# Calculated substitution energy and distance to the site's neighbours of sodium-doped crystals

The substitution energy and distance to the site's neighbours reported here for 11 sodium-doped crystals are calculated values. They were obtained with UPET, using PET-MAD-S 1.6.

| crystal | crystal structure | defect | substitution energy (eV) | mean distance to neighbours (Å) |
|---|---|---|---|---|
| Ag5Pb2O6 | P-31m | Na-doped, cell of 26 atoms | -2.265 | 2.2678 |
| ZrTiC2 | R-3m | Na-doped, cell of 28 atoms | 6.593 | 2.4125 |
| HfTiCN | R3m | Na-doped, cell of 28 atoms | 4.225 | 2.3377 |
| CaMgZn4As4 | P2/m | Na-doped, cell of 40 atoms | 1.653 | 2.9764 |
| PbTe | rock salt | Na-doped, cell of 32 atoms | -1.147 | 3.2841 |
| HfMoN2 | P-6m2 | Na-doped, cell of 36 atoms | 1.357 | 2.3609 |
| CaLi2 | cubic Laves | Na-doped, cell of 24 atoms | 0.187 | 3.6844 |
| Ca4InBi | P4mm | Na-doped, cell of 24 atoms | 0.708 | 3.8300 |
| InCuSe2 | I-42d | Na-doped, cell of 32 atoms | 0.168 | 2.7198 |
| Sc2C | CdI2 type | Na-doped, cell of 27 atoms | 2.229 | 2.5741 |
| ZrHf3C4 | Pmmm | Na-doped, cell of 32 atoms | 6.532 | 2.4315 |

The distance to the site's neighbours does not follow the substitution energy in any clear way for these crystals. The mean substitution energy amounts to 4.895 eV for the 4 crystals that contain carbon and to 0.094 eV for all other crystals in the table. The highest substitution energy in the table is found for Na-doped ZrTiC2, at 6.593 eV, and the lowest for Na-doped Ag5Pb2O6, at -2.265 eV.

Defect energies are reported for neutral defects, with atoms exchanged with the pure elements.